Table of effective hole mass and band gap for crystals of four elements

For 9 crystals of four elements, the table gives the effective hole mass and band gap as we calculate them with TPSS, using VASP 6.6.1. Before these calculations, r2SCAN relaxes all crystal structures. We add the mean atomic mass from the formula. It is not a result of the calculations.

\begin{tabular}{lrrr}
\hline
crystal & hole mass (mₑ) & mean atomic mass (u) & band gap (eV) \\
\hline
Al5InSb2As4 (Pm) & 0.2 & 66.1 & 0.757 \\
Cd6Te4SeS (P3) & 0.2 & 108.0 & 0.608 \\
Cd2SnPb2S5 (R3m) & 0.4 & 91.8 & 0.596 \\
Ti2SnPbO6 (P4/mmm) & 0.4 & 51.8 & 1.249 \\
Sr2NbBiO6 (I4/m) & 0.4 & 57.3 & 2.232 \\
HfTiPb2O6 (P4mm) & 0.5 & 73.7 & 2.499 \\
KYZr2O6 (P4/mmm) & 1.6 & 40.6 & 2.851 \\
KScZr2O6 (Amm2) & 1.8 & 36.2 & 3.563 \\
Mg4SiGeO8 (P3m1) & 3.7 & 23.3 & 4.242 \\
\hline
\end{tabular}

Cd2SnPb2S5 gives the smallest band gap we find in this table, 0.596 eV, while Mg4SiGeO8 gives the largest band gap, 4.242 eV. In most cases, a larger band gap goes with a larger effective hole mass.

Al5InSb2As4 and Cd2SnPb2S5 go against this tendency: Al5InSb2As4 has the larger band gap (0.757 eV against 0.596 eV), yet its effective hole mass is smaller, 0.2 mₑ against 0.4 mₑ. The 6 crystals that contain oxygen have a mean band gap of 2.773 eV, the others one of 0.654 eV.